## Calculated elastic constant C13, elastic constant C11 and Debye temperature of crystals that contain cadmium

Calculations with PET-OMAD-S in UPET gave the elastic constant C13, elastic constant C11 and Debye temperature of 10 crystals that contain cadmium. The table shows the results. The mean atomic mass comes from the chemical formula, not from the calculations.

\begin{tabular}{lrrrrr}
\hline
crystal & structure & C13 (GPa) & C11 (GPa) & mean atomic mass (u) & elastic Debye temperature (K) \\
\hline
Sr2InTlCd4 & R-3m & 25.8 & 53 & 118.01 & 124 \\
Cd2Hg2Te3Se & R3m & 29.9 & 62 & 135.97 & 141 \\
CdSnBiSb & R3m & 21.5 & 64 & 140.47 & 125 \\
CdSnSb2 & I-42d & 35.2 & 64 & 118.66 & 196 \\
Mg2Zn2CdSe5 & I-4m2 & 45.9 & 84 & 68.66 & 229 \\
Zn2CdHgSe2S2 & P3m1 & 41.5 & 87 & 83.23 & 219 \\
Zn2CdSe3 & P3m1 & 37.0 & 90 & 80.01 & 233 \\
Zn2CdSe3 & I-4m2 & 48.7 & 93 & 80.01 & 234 \\
Be5CdTe6 & P31m & 26.3 & 97 & 76.92 & 273 \\
Hf2Cd & I4/mmm & 61.5 & 162 & 156.46 & 218 \\
\hline
\end{tabular}

- In most cases, a higher elastic constant C11 comes with a higher Debye temperature.
- Hf2Cd and Zn2CdSe3 (P3m1) go against this trend. Hf2Cd has the higher elastic constant C11 of the two, 162 GPa against 90 GPa. Yet its Debye temperature is lower: 218 K against 233 K.
- Crystals that contain zinc number 4. On average their Debye temperature is 229 K, against 180 K for the others.
- The Debye temperature ranges from 124 K for Sr2InTlCd4 to 273 K for Be5CdTe6.